# Calculated gap between filled and empty levels and defect formation energy of point defects in crystals that contain tellurium

This table gives calculated values of gap between filled and empty levels and defect formation energy for 14 point defects in crystals that contain tellurium. The calculations were done with r2SCAN in VASP.

| crystal | crystal structure | defect | gap between filled and empty levels (eV) | defect formation energy (eV) |
|---|---|---|---|---|
| GaInCu2Te4 | I-4 | Cu-on-Te antisite, cell of 32 atoms | 0.00 | 2.842 |
| Mg2Cd3Te3Se2 | Cm | Mg vacancy (next to 3 Se and 1 Te), cell of 29 atoms | 0.00 | 4.667 |
| CdHgTeSe | P3m1 | Hg vacancy, cell of 35 atoms | 0.00 | 2.040 |
| GeSnSb2Te5 | Cm | Sb vacancy (site 1 of 2), cell of 35 atoms | 0.00 | 0.902 |
| ZnHg3Te2Se2 | Cm | Zn vacancy, cell of 31 atoms | 0.00 | 2.196 |
| Pb4TeSe3 | Cmmm | Pb interstitial, cell of 33 atoms | 0.00 | 2.434 |
| Ga2In2Te5S | Cm | Ga interstitial, cell of 31 atoms | 0.00 | 1.121 |
| Ge2Sn4Te3Se3 | Pm | Se vacancy (site 1 of 3), cell of 23 atoms | 0.00 | 2.353 |
| AlGaAg2Te4 | I-4 | Al vacancy, cell of 31 atoms | 0.00 | 3.078 |
| ZnCd2Hg3Te3S3 | Cm | Ar interstitial, cell of 37 atoms | 0.33 | 1.574 |
| Cd4HgTe3Se2 | Imm2 | Hg-on-Cd antisite (site 2 of 4), cell of 30 atoms | 0.47 | 0.898 |
| Zn3TeSeS | P3m1 | S interstitial, cell of 37 atoms | 0.78 | 1.380 |
| Mg2CdHgTe4 | Pm | Te-on-Hg antisite, cell of 32 atoms | 0.94 | 1.848 |
| MgZn4Te5 | R3m | Te vacancy (site 3 of 5), cell of 29 atoms | 1.58 | 3.500 |

Sorting the table by gap between filled and empty levels does not put the defect formation energy into any recognisable order.

All defects here are neutral. Their energies refer to atoms exchanged with the pure elements.